### Computed band gap and effective electron mass of selected crystals that contain gallium

The table lists the band gap and effective electron mass of 15 crystals that contain gallium, as calculated at the GLLB-SC level with GPAW. All structures had been relaxed previously, using PBE. Unlike the other quantities, the mean atomic mass follows from the composition alone and was not obtained from the calculations.

```
crystal    structure  mean atomic mass (u)  band gap (eV)  electron mass (mₑ)
AlGaO3           R3c                    29            6.1                 0.4
AlGaO3            Cm                    29            5.6                 0.4
YAl4GaN6          Cm                    29            4.7                 0.3
YAl3Ga2N6       P3m1                    33            3.4                 0.3
ScGaN2        Pna2_1                    36            5.2                 0.5
ScGaN2          C2/m                    36            2.8                 0.2
Ga3AlN4           Pm                    37            3.6                 0.2
YScGa4N6          Cm                    41            4.2                 0.4
Ga2CS            R3m                    46            1.8                 0.1
AlGa4P5         Imm2                    46            2.6                 0.3
GaInO3           R3c                    47            3.3                 0.2
AlGa6InP8         Pm                    50            2.3                 0.2
Ga3InP4           Cm                    56            1.7                 0.1
AlGa2As3        Imm2                    65            1.4                 0.1
Ga4SbAsP2       Pmm2                    67            0.6                 0.1
```

- The largest band gap in the table is found for AlGaO3 (R3c) (6.1 eV), and the smallest for Ga4SbAsP2 (0.6 eV).
- A tendency is observed for the effective electron mass to be larger where the band gap is larger.
- A departure from this tendency is seen for Ga3AlN4 and AlGa4P5. Although the band gap of Ga3AlN4 (3.6 eV) is larger than that of AlGa4P5 (2.6 eV), its effective electron mass is smaller, at 0.2 mₑ against 0.3 mₑ.
- For AlGaO3 (R3c) relative to ScGaN2 (Pna2_1), too, the tendency is not observed. With 6.1 eV against 5.2 eV, the band gap of AlGaO3 (R3c) is larger, whereas its effective electron mass of 0.4 mₑ is smaller than the value of 0.5 mₑ found for ScGaN2 (Pna2_1).
- Averaged over the 3 crystals that contain oxygen, the band gap is 5.0 eV. For the remaining crystals, the average is 2.9 eV.